Calculated effective hole mass, transverse speed of sound and lattice parameter a for 14 crystals of space group P-4m2 that contain selenium. Method: PBEsol. Code: VASP.

```
crystal      hole mass (mₑ)  transverse speed of sound (km/s)  a (Å)
CsKCdSe2              1.136                             1.438   4.92
LiAl3As2Se2           0.401                             2.627   3.97
LiInSe2               0.390                             1.740   4.14
Al3CuAs2Se2           0.347                             2.801   3.97
MgZnSe2               0.341                             2.155   4.08
Be2TeSe               0.302                             3.099   3.81
Zn2SeS                0.293                             2.552   3.89
Zn4Te3Se              0.190                             2.091   4.23
Zn2TeSe               0.188                             2.125   4.15
MgHgSe2               0.176                             1.581   4.31
ZnCdSe2               0.167                             1.933   4.13
Cd4Te3Se              0.138                             1.581   4.53
Zn3HgSe4              0.124                             1.976   4.06
Cd2TeSe               0.121                             1.590   4.46
```

Crystals with a larger lattice parameter a mostly have a lower transverse speed of sound. Not without exceptions. One case that does not fit: Zn4Te3Se against LiInSe2. The lattice parameter a of Zn4Te3Se is larger (4.23 Å against 4.14 Å). Its transverse speed of sound is higher (2.091 km/s against 1.740 km/s).

Another exception: Zn2TeSe against ZnCdSe2. The lattice parameter a of Zn2TeSe is larger, 4.15 Å against 4.13 Å. Its transverse speed of sound is still higher, 2.125 km/s against 1.933 km/s. The 4 crystals that contain cadmium average 1.635 km/s in transverse speed of sound. The others average 2.275 km/s. Largest value of transverse speed of sound is for Be2TeSe (3.099 km/s). Smallest is for CsKCdSe2 (1.438 km/s).